Formation energy, mean nearest-neighbour distance and density for a set of crystals of space group I4/m

Each of the 14 crystals of space group I4/m below was calculated with MACE-MPA-0 in MACE, and the table gives the resulting formation energy, mean nearest-neighbour distance and density.

```
crystal      formation energy (eV/atom)  mean nearest-neighbour distance (Å)  density (g/cm³)
PbTiO3                            −2.47                               1.9353            6.532
Lu2ScAlO6                         −3.43                               1.9764            7.752
BaTiO3                            −3.09                               1.9967            4.911
PbZrO3                            −2.57                               2.0487            6.325
SnPbO3                            −1.51                               2.0549            6.977
Ca2TiPbO6                         −2.52                               2.0899            5.499
Na4IrO4                           −1.39                               2.0989            4.633
Sr2YSbO6                          −2.83                               2.1576            5.508
ZrHf4N5                           −1.81                               2.2430           12.351
Sr2ZrSnS2O4                       −2.26                               2.3510            4.977
NiIr4Si10                         −0.49                               2.4090            8.063
BaPt4Si4                          −0.85                               2.5251           10.034
Ag4Mo                              0.50                               2.8924           10.034
Hf5Te4                            −0.68                               2.9422           10.508
```

Sorting by formation energy roughly sorts by mean nearest-neighbour distance as well, in the same direction. This does not hold for PbTiO3 against Sr2YSbO6. With −2.47 eV/atom its formation energy is higher than the −2.83 eV/atom of Sr2YSbO6, but its mean nearest-neighbour distance is smaller: 1.9353 Å compared with 2.1576 Å. Taking only the 9 crystals that contain oxygen, the mean formation energy comes to −2.45 eV/atom, against −0.67 eV/atom for the remaining ones.